## Substitution energy and maximum gap near the Fermi level for a set of phosphorus-doped crystals that contain selenium

Here you will find 15 phosphorus-doped crystals that contain selenium, each with its substitution energy and maximum gap near the Fermi level. None of these values are measured. They come from r2SCAN calculations run in the unnamed code.

<table>
<tr><th>crystal</th><th>crystal structure</th><th>defect</th><th>substitution energy (eV)</th><th>max. gap near the Fermi level (eV)</th></tr>
<tr><td>MgZnSe2</td><td>R-3m</td><td>P-doped, cell of 52 atoms</td><td>2.35</td><td>0.85</td></tr>
<tr><td>Ge2SnTe2Se</td><td>Cm</td><td>P-doped, cell of 24 atoms</td><td>0.71</td><td>0.24</td></tr>
<tr><td>Zn2GaAgSe4</td><td>I-42m</td><td>P-doped, cell of 32 atoms</td><td>1.70</td><td>1.22</td></tr>
<tr><td>Pb3SeS2</td><td>I4/mmm</td><td>P-doped, cell of 30 atoms</td><td>2.04</td><td>0.58</td></tr>
<tr><td>In5AgSe4S4</td><td>P-42m</td><td>P-doped, cell of 28 atoms</td><td>1.73</td><td>0.30</td></tr>
<tr><td>BiSbTeSe2</td><td>–</td><td>P-doped, sheet, cell of 35 atoms</td><td>1.17</td><td>1.03</td></tr>
<tr><td>MgSe</td><td>wurtzite</td><td>P-doped, cell of 48 atoms</td><td>3.17</td><td>2.26</td></tr>
<tr><td>Zn5HgSeS5</td><td>P3m1</td><td>P-doped, cell of 48 atoms</td><td>2.48</td><td>1.40</td></tr>
<tr><td>CdCu2GeSe4</td><td>I-42m</td><td>P-doped, cell of 32 atoms</td><td>0.90</td><td>0.22</td></tr>
<tr><td>IrSnSe</td><td>P2_1/c</td><td>P-doped, cell of 36 atoms</td><td>0.69</td><td>0.22</td></tr>
<tr><td>Cd5Hg2Te6Se</td><td>Imm2</td><td>P-doped, cell of 28 atoms</td><td>1.53</td><td>0.56</td></tr>
<tr><td>Cd5Te2SeS2</td><td>R3m</td><td>P-doped, cell of 30 atoms</td><td>1.96</td><td>0.58</td></tr>
<tr><td>Ba3SrH6Se12N2</td><td>P-6</td><td>P-doped, cell of 24 atoms</td><td>0.62</td><td>0.38</td></tr>
<tr><td>GaTlTeSe</td><td>Ama2</td><td>P-doped, cell of 32 atoms</td><td>2.10</td><td>0.73</td></tr>
<tr><td>ZnHgSeS</td><td>Pmm2</td><td>P-doped, cell of 32 atoms</td><td>1.66</td><td>0.51</td></tr>
</table>

Across the table, a larger maximum gap near the Fermi level tends to go with a higher substitution energy. Compare P-doped BiSbTeSe2 with P-doped In5AgSe4S4. Although P-doped BiSbTeSe2 has the larger maximum gap near the Fermi level (1.03 eV, against 0.30 eV), its substitution energy of 1.17 eV is lower than the 1.73 eV of P-doped In5AgSe4S4. Only neutral defects are included, and the energies assume atoms are exchanged with the pure elements.